## Results for point defects in crystals that contain gallium: change in volume per atom and distance to the site's neighbours

Listed below are 14 point defects in crystals that contain gallium together with their change in volume per atom and distance to the site's neighbours. These values were obtained from r2SCAN calculations in the unnamed plane-wave code.

```
crystal,crystal structure,defect,change in volume (%),mean distance to neighbours (Å)
ScGaSiGeO7,P1,"B-doped, cell of 44 atoms",-2.508,1.4782
GaInCu2O4,P-6m2,"N-doped, cell of 48 atoms",0.116,1.7881
Ga2AgAsSe2,I-4m2,"Ge-doped, cell of 30 atoms",0.953,2.5223
Al4Ga2P3N3,P3m1,"Te-doped, cell of 48 atoms",1.965,2.5541
GaInAsP,I2_12_12_1,25% Cd,-0.333,2.5878
GaSb,zinc blende,12.5% Ag,0.507,2.6726
Ga2In5As5P2,R3m,"Pb-doped, cell of 56 atoms",0.947,2.6967
Ga5Ni,I4/mcm,"Au-doped, cell of 24 atoms",3.883,2.7087
Ga3InP4,Amm2,"Te-doped, cell of 32 atoms",3.140,2.7168
SrGa2Te2Se2,Cccm,"I-doped, cell of 28 atoms",1.553,2.8376
Ga2In6As7P,Pm,"Te-doped, cell of 32 atoms",2.570,2.8876
Nb2GaC,P6_3/mmc,"Si-doped, cell of 32 atoms",-0.518,2.9571
GaTe,rock salt,"In-doped, cell of 54 atoms",0.747,2.9991
Zr5Ga2C3,R-3m,"Al-doped, cell of 30 atoms",0.361,3.1751
```

Within this set of crystals, the change in volume per atom shows no evident dependence on the distance to the site's neighbours. The distance to the site's neighbours is nearly the same for Pb-doped Ga2In5As5P2 and Au-doped Ga5Ni (2.6967 Å and 2.7087 Å), but their changes in volume per atom differ clearly, at 0.947 % and 3.883 %.